Crystals of three elements: elastic constant C13 and entropy at 298 K

For 13 crystals of three elements, the table gives the elastic constant C13 and entropy at 298 K that PBEsol calculations in VASP yield.

| crystal | structure | C13 (GPa) | entropy at 298 K (J/(K·mol of atoms)) |
|---|---|---|---|
| InB3P4 | P-4m2 | 78 | 16.48 |
| ScInN2 | P4/mmm | 127 | 20.64 |
| NaYO2 | R-3m | 33 | 22.15 |
| BaSiF6 | R-3m | 32 | 22.87 |
| ZnPdF6 | R-3 | 38 | 23.33 |
| Ga3P2N | P3m1 | 53 | 24.83 |
| Sr2HN | R-3m | 20 | 25.11 |
| BaWO4 | I4_1/a | 44 | 26.03 |
| RbYO2 | R-3m | 36 | 26.61 |
| GaIn2As3 | I-4m2 | 46 | 37.35 |
| InCuSe2 | I-42d | 54 | 39.68 |
| SrCu2Se2 | I4/mmm | 48 | 42.76 |
| TlSbTe2 | R-3m | 27 | 52.69 |

In this table, the entropy at 298 K and the elastic constant C13 show no clear relation. Splitting the table, we find a mean elastic constant C13 of 76 GPa for the 4 crystals that contain indium and of 37 GPa for all others. Of all entries, ScInN2 has the highest elastic constant C13, at 127 GPa, and Sr2HN the lowest elastic constant C13, at 20 GPa.